Band gap and effective hole mass for a set of crystals that contain sulfur

For 9 crystals that contain sulfur, the table gives the band gap and effective hole mass as obtained from RPBE calculations carried out with SIESTA 5.4.2. The atomic positions and cell shapes had already been relaxed with PBE before the present calculations. No calculation enters the mean atomic mass. It follows from the formula of each crystal.

<table>
<tr><th>crystal</th><th>structure</th><th>band gap (eV)</th><th>mean atomic mass (u)</th><th>hole mass (mₑ)</th></tr>
<tr><td>Li4SnS3O</td><td>Cmc2_1</td><td>1.8</td><td>28.74</td><td>0.99</td></tr>
<tr><td>Li4TiS3O</td><td>Cmc2_1</td><td>1.8</td><td>20.87</td><td>1.08</td></tr>
<tr><td>Zr2HfGeS8</td><td>Pmm2</td><td>0.3</td><td>57.50</td><td>0.51</td></tr>
<tr><td>LuAlS3</td><td>C2/m</td><td>1.8</td><td>59.63</td><td>0.57</td></tr>
<tr><td>Mg2ZnCdS4</td><td>P3m1</td><td>2.2</td><td>44.33</td><td>0.63</td></tr>
<tr><td>Li4ZrS3O</td><td>Cmc2_1</td><td>2.6</td><td>25.68</td><td>1.24</td></tr>
<tr><td>Cd5Se4S</td><td>R3m</td><td>0.8</td><td>91.00</td><td>0.22</td></tr>
<tr><td>Na2In2S3</td><td>C2/m</td><td>1.5</td><td>53.11</td><td>0.66</td></tr>
<tr><td>Cd2HgSeS2</td><td>P3m1</td><td>0.5</td><td>94.75</td><td>0.16</td></tr>
</table>

There is a general tendency in the table for the effective hole mass to be larger when the band gap is larger. An exception is found in LuAlS3 and Na2In2S3, where the crystal with the larger band gap, LuAlS3 (1.8 eV against 1.5 eV), has the smaller effective hole mass, 0.57 mₑ against 0.66 mₑ. Another case of this kind is Mg2ZnCdS4 compared with Li4SnS3O. Although the band gap of Mg2ZnCdS4 (2.2 eV) is larger than that of Li4SnS3O (1.8 eV), the effective hole mass of Mg2ZnCdS4 (0.63 mₑ) is smaller than that of Li4SnS3O (0.99 mₑ). Of the crystals listed, Li4ZrS3O has the largest band gap, 2.6 eV, and Zr2HfGeS8 the smallest, 0.3 eV.